# Computed density of states near the Fermi level and defect formation energy for a set of point defects in crystals that contain tantalum

For 8 point defects in crystals that contain tantalum, the density of states near the Fermi level and defect formation energy were calculated with PBEsol, using VASP 6.6.1. The table collects the results.

| crystal | crystal structure | defect | DOS within 0.4 eV of the Fermi level (states/eV per atom) | defect formation energy (eV) |
|---|---|---|---|---|
| TaSiAs | P4/nmm | O interstitial, cell of 25 atoms | 0.258 | -0.184 |
| TaNbW2C4 | P3m1 | Nb-on-Ta antisite, cell of 32 atoms | 0.354 | 0.040 |
| YTaW4 | F-43m | Ta-on-W antisite, cell of 24 atoms | 0.511 | 0.093 |
| Ta2WC3 | Cmcm | W-on-Ta antisite (site 2 of 2), cell of 24 atoms | 0.395 | 1.706 |
| TaSiC2 | P6_3mc | Si-on-C antisite (next to 1 Si and 3 Ta), cell of 32 atoms | 0.312 | 2.412 |
| Ta2NbN3 | P-6 | N vacancy, cell of 35 atoms | 0.199 | 3.614 |
| TaNbN | P31m | N vacancy (site 2 of 2), cell of 26 atoms | 0.464 | 4.036 |
| TaNb3N4 | P-6m2 | Nb vacancy (site 1 of 2), cell of 31 atoms | 0.262 | 4.046 |

The density of states near the Fermi level does not follow the defect formation energy in any clear way within this set. Among the 3 crystals that contain nitrogen, the mean defect formation energy is 3.899 eV. The other crystals give a mean of 0.813 eV.